Comparing mean nearest-neighbour distance, density of states near the Fermi level and band gap across crystals that contain scandium

Below are 17 crystals that contain scandium. Their mean nearest-neighbour distance, density of states near the Fermi level and band gap come from calculations with vdW-DF-cx in SIESTA 5.4.2.

| crystal | structure | mean nearest-neighbour distance (Å) | DOS within 0.2 eV of the Fermi level (states/eV per atom) | band gap (eV) |
|---|---|---|---|---|
| ScVF6 | P-31m | 1.970 | 0.84 | 0.0 |
| KScRu2O6 | P4/mmm | 2.069 | 0.61 | 0.0 |
| ScN | rock salt | 2.241 | 0.03 | 0.0 |
| BaScO3 | cubic perovskite | 2.254 | 1.07 | 0.0 |
| ScBe5 | P6/mmm | 2.264 | 0.26 | 0.0 |
| ScVCl6 | P-31m | 2.393 | 0.74 | 0.0 |
| Sc2Si | P6_3/mmc | 2.788 | 1.26 | 0.0 |
| Sc2Ge | P6_3/mmc | 2.814 | 1.33 | 0.0 |
| ScGaGe2Te5 | P3m1 | 2.862 | 0.35 | 0.0 |
| Sc2SnTe4 | R-3m | 2.878 | 0.90 | 0.0 |
| ScGa3 | Cu3Au type | 2.889 | 0.41 | 0.0 |
| Sc2Al | P6_3/mmc | 2.894 | 1.25 | 0.0 |
| ScAl3 | Cu3Au type | 2.899 | 0.32 | 0.0 |
| Sc2SnTe4 | R3m | 2.902 | 0.22 | 0.0 |
| Sc2AlBi3 | P-6m2 | 2.990 | 0.33 | 0.0 |
| ScIn3 | Cu3Au type | 3.168 | 0.48 | 0.0 |
| LaSc3 | Fm-3m | 3.246 | 1.56 | 0.0 |

In this table, the mean nearest-neighbour distance and the density of states near the Fermi level do not seem to be related. ScN and BaScO3 have almost the same mean nearest-neighbour distance, 2.241 Å and 2.254 Å. But their density of states near the Fermi level is clearly different: 0.03 states/eV per atom for ScN and 1.07 states/eV per atom for BaScO3. LaSc3 has the largest mean nearest-neighbour distance in the table, at 3.246 Å. ScVF6 has the smallest mean nearest-neighbour distance, at 1.970 Å.